Computed densities of states near the Fermi level for crystals of space group Imm2

The table lists the densities of states near the Fermi level of 14 crystals of space group Imm2, calculated with LDA in GPAW 26.7.0. All structures were taken from prior relaxations with PBE. No calculation was needed for the mean atomic mass, which followed from the formula.

\begin{tabular}{lrr}
\hline
crystal & mean atomic mass (u) & DOS within 0.2 eV of the Fermi level (states/eV per atom) \\
\hline
TiNbWN3 & 61.11 & 0.50 \\
CaZn2Si2 & 45.40 & 0.25 \\
SrZn2Ga2 & 71.57 & 0.36 \\
Ga3SbPN & 62.65 & 0.22 \\
SrGa2Sn2 & 92.90 & 0.41 \\
SrAl2Ga2 & 56.21 & 0.24 \\
Ga2SbAs3 & 81.00 & 0.21 \\
MoSi2C3 & 31.36 & 0.46 \\
SrZn2Si2 & 54.91 & 0.25 \\
TiMo3N2 & 60.62 & 0.40 \\
CoNiRuSi6 & 43.02 & 0.39 \\
SrTiGa2Pt2 & 110.85 & 0.69 \\
SrGa2In2 & 91.34 & 0.31 \\
CoNiPtSi6 & 53.47 & 0.17 \\
\hline
\end{tabular}

Sorting by the density of states near the Fermi level did not bring the mean atomic mass into any clear order here. The 3 crystals that contain titanium had a mean density of states near the Fermi level of 0.53 states/eV per atom. The others had a mean of 0.30 states/eV per atom. SrTiGa2Pt2 had the highest density of states near the Fermi level, at 0.69 states/eV per atom, and CoNiPtSi6 the lowest, at 0.17 states/eV per atom.